What follows is a table of 9 crystals that contain sulfur with their band gap and density, each value calculated with r2SCAN in VASP.

\begin{tabular}{lrrr}
\hline
crystal & structure & band gap (eV) & density (g/cm³) \\
\hline
Zn2NiCuS8 & P-1 & 0.00 & 4.29 \\
Hg6Te3Se2S & P3m1 & 0.00 & 7.69 \\
LiScTeS & Pmm2 & 0.22 & 3.88 \\
SnPb5Se3S3 & C2/m & 0.41 & 7.43 \\
KHf2BiS6 & P4/mmm & 0.49 & 5.48 \\
Ag3SBr & Fmm2 & 0.81 & 6.46 \\
ScCdS2Cl & P2/m & 1.58 & 3.66 \\
ScAgS2 & I-42d & 2.02 & 3.72 \\
Zn2BeS3 & Imm2 & 3.52 & 3.69 \\
\hline
\end{tabular}

The band gap tends to move opposite to the density, in the sense that crystals whose density is higher mostly have a smaller band gap. An example that does not follow the pattern is Ag3SBr, whose density of 6.46 g/cm³ exceeds the 3.88 g/cm³ of LiScTeS, while the band gap of Ag3SBr (0.81 eV) is larger than that of LiScTeS (0.22 eV). For ScCdS2Cl and Zn2BeS3 the density is nearly the same, 3.66 g/cm³ against 3.69 g/cm³, whereas the band gap differs markedly, 1.58 eV against 3.52 eV.